# Crystals of space group Fm-3m, with computed band gaps

The table below lists the band gaps of 11 crystals of space group Fm-3m, as calculated with HSE06@PBE in GPAW. Prior to these calculations, each crystal structure was relaxed with PBEsol. The column of mean atomic masses was derived from the formulas, not from the calculations.

```
crystal      band gap (eV)  mean atomic mass (u)
Cs2LiIrC6N6           6.62                    39
Rb2TlBiCl6            2.38                    80
Cs2TlBiCl6            2.40                    89
CsKMg2F6              8.83                    33
K2NaRhF6              4.43                    32
Na2TaNbO6             3.80                    42
CdAg6Cl8              2.54                    70
LiRePb2O6             2.81                    70
K2TlBiCl6             2.35                    70
Zr3SnO4F6             3.44                    41
Na2LiInF6             7.10                    28
```

Crystals with a larger band gap are generally found to have a lower mean atomic mass, although the trend is not followed in every case. An exception to this is found in Cs2TlBiCl6 and K2TlBiCl6. The band gap of Cs2TlBiCl6 is larger (2.40 eV against 2.35 eV), yet its mean atomic mass is higher, at 89 u compared with 70 u.